Crystals of space group Pm that contain oxygen: electronic permittivity, band gap, Young's modulus and static permittivity

The table below gives the electronic permittivity, band gap, Young's modulus and static permittivity of 10 crystals of space group Pm that contain oxygen, calculated with PBEsol in VASP 6.6.1.

```
crystal       electronic relative permittivity  band gap (eV)  Young's modulus (GPa)  static relative permittivity
RbNa3Li4O4                                3.17            2.5                  54.19                         11.47
Ba2SeSO6                                  3.39            3.7                  70.18                          9.72
Mg3CdO4                                   3.61            1.7                 101.30                          6.95
ZnBe2CdO4                                 4.41            1.4                 163.00                         10.73
Ta2NbSbO10                                4.14            1.8                  52.74                         13.00
K2Y2S3O                                   4.66            2.2                  67.98                         12.38
Li4H8Br3ClO4                              2.99            4.5                  40.20                          8.79
K2Y2SO3                                   4.04            2.7                  90.39                         18.70
Li6AsPO8                                  2.71            4.6                  99.61                          5.67
ZnGeO2                                    5.18            1.7                  44.88                         14.47
```

The highest static permittivity in the table belongs to K2Y2SO3, at 18.70, and the lowest to Li6AsPO8, at 5.67. In most cases, going to a crystal with a higher electronic permittivity also brings a higher static permittivity. The tendency does not hold everywhere. Take K2Y2S3O and K2Y2SO3: K2Y2S3O has the higher electronic permittivity, 4.66 against 4.04, but its static permittivity of 12.38 is lower than the 18.70 of K2Y2SO3. It helps to group the crystals. Those that contain lithium, 3 in all, have a mean static permittivity of 8.64, while the others come to 12.28.

As a rule, band gaps from PBEsol are smaller than those found by measurement.